Listed are 13 films with (100) faces and their mean nearest-neighbour distance, density of states near the Fermi level, work function and surface energy. The calculations used r2SCAN and were carried out in VASP.

```
crystal          crystal structure    film  mean nearest-neighbour distance (Å)  DOS within 0.2 eV of the Fermi level (states/eV per atom)  work function (eV)  surface energy (J/m²)
NaAlGe(100)                 P4/nmm   6.2 Å                                 2.73                                                      0.261               3.743                  0.714
SrCu2As2(100)               I4/mmm   4.1 Å                                 2.52                                                      0.435               3.408                  0.869
Cu3Sn(100)                    Pmmn   4.3 Å                                 2.60                                                      0.495               4.597                  0.990
RuWO4(100)                    Cmmm   6.8 Å                                 1.90                                                      0.749               5.847                  1.426
PtGe(100)                     Pnma  11.5 Å                                 2.48                                                      0.319               4.933                  1.430
PdIrGe(100)                 P4/nmm   5.8 Å                                 2.45                                                      0.638               4.940                  1.576
Ti2Ag2SiGe(100)             Pmn2_1   7.6 Å                                 2.55                                                      0.819               4.262                  1.662
ZrAl3(100)                  I4/mmm   6.0 Å                                 2.82                                                      0.644               4.362                  1.840
TiMoSi2(100)                Pmn2_1   3.9 Å                                 2.50                                                      0.728               4.408                  2.047
RuMo(100)                       C2   3.5 Å                                 2.38                                                      1.091               4.324                  2.795
Ta3WN4(100)                   Imm2   5.8 Å                                 2.10                                                      0.506               4.565                  2.935
WMo5(100)                     C2/m   3.8 Å                                 2.45                                                      1.092               4.064                  3.135
TaWMo(100)                    Fmm2   7.9 Å                                 2.62                                                      0.943               4.064                  3.708
```

At one end of the density of states near the Fermi level column stands WMo5(100) with 1.092 states/eV per atom. At the other end stands NaAlGe(100) with 0.261 states/eV per atom. As a rule here, the surface energy is higher in crystals whose density of states near the Fermi level is higher. Not every crystal fits. RuWO4(100) has the higher density of states near the Fermi level (0.749 states/eV per atom, against 0.506 states/eV per atom for Ta3WN4(100)) but the lower surface energy (1.426 J/m², against 2.935 J/m²). The tendency also fails for Cu3Sn(100) and PtGe(100). With 0.495 states/eV per atom against 0.319 states/eV per atom, Cu3Sn(100) has the higher density of states near the Fermi level, but its surface energy is lower: 0.990 J/m² compared with 1.430 J/m² for PtGe(100). Crystals that contain molybdenum, 4 in all, average 0.964 states/eV per atom in density of states near the Fermi level, against 0.541 states/eV per atom for the rest.